## Density of states near the Fermi level and Fermi velocity in a set of crystals of three elements

I calculated the density of states near the Fermi level and Fermi velocity of 14 crystals of three elements with LDA in FLEUR and list the results in the table below. All structures were relaxed with PBE prior to the calculations reported here. The mean atomic mass is taken from the formula of each crystal and does not come from the computations.

\begin{tabular}{lrrr}
\hline
crystal & mean atomic mass (u) & DOS within 0.2 eV of the Fermi level (states/eV per atom) & mean Fermi velocity (×10⁵ m/s) \\
\hline
Pd2SiGe (P4/mmm) & 78.4 & 0.4 & 7.6 \\
ZrAlN2 (P-3m1) & 36.6 & 0.2 & 6.9 \\
Cd2AgRh (Heusler) & 108.9 & 0.5 & 6.9 \\
Cd2AsI (R-3m) & 106.7 & 0.3 & 5.8 \\
Pd2TeSe (P-6m2) & 104.9 & 0.6 & 5.0 \\
ZrNbN2 (P-6m2) & 53.0 & 0.4 & 4.2 \\
AlCu2Ir (Cmmm) & 86.6 & 0.6 & 4.1 \\
Ti2CN (P-3m1) & 30.4 & 0.4 & 3.7 \\
ZrWN2 (P-3m1) & 75.8 & 0.3 & 3.6 \\
ZrNbRu2 (P4/mmm) & 96.6 & 0.9 & 3.2 \\
ZrTiC (R3m) & 50.4 & 0.6 & 3.2 \\
Fe2NiPt (P2/m) & 91.4 & 0.9 & 3.0 \\
CoNi2Pd (P-6m2) & 70.7 & 1.3 & 2.6 \\
FeCoNi2 (Heusler) & 58.0 & 1.9 & 1.8 \\
\hline
\end{tabular}

As a rule, though not without exceptions, the crystals with a higher Fermi velocity are those whose density of states near the Fermi level is lower. Compare Cd2AgRh and ZrWN2. The Fermi velocity of Cd2AgRh is higher (6.9 ×10⁵ m/s against 3.6 ×10⁵ m/s), but its density of states near the Fermi level is higher (0.5 states/eV per atom against 0.3 states/eV per atom), contrary to the tendency. At the upper end of the Fermi velocity values lies Pd2SiGe with 7.6 ×10⁵ m/s. At the lower end lies FeCoNi2 with 1.8 ×10⁵ m/s.